**Calculated surface energy and work function of films with (010) faces**

For 9 films with (010) faces, I calculated the surface energy and work function with PBEsol, using VASP. The values are collected below.

| crystal | crystal structure | film | surface energy (J/m²) | work function (eV) |
|---|---|---|---|---|
| Pd3Ir(010) | P2_1/m | 7.7 Å | 2.2 | 5.287 |
| IrWO4(010) | Cmmm | 10.0 Å | 1.1 | 4.801 |
| Pt2SiGe(010) | Pmc2_1 | 12.1 Å | 1.9 | 4.734 |
| HfTiW2O8(010) | Cmmm | 10.3 Å | 1.1 | 4.675 |
| Al5Cu4Ag(010) | Cm | 4.1 Å | 1.3 | 4.584 |
| NbAl(010) | Cmmm | 6.4 Å | 2.0 | 4.162 |
| SrAl2Ga2(010) | Imm2 | 4.5 Å | 0.9 | 3.859 |
| Ta2VC3(010) | Immm | 8.7 Å | 1.6 | 3.830 |
| YAlGe(010) | Cmcm | 15.5 Å | 1.4 | 2.594 |

Comparing the work function with the surface energy across the table, no consistent relation emerges.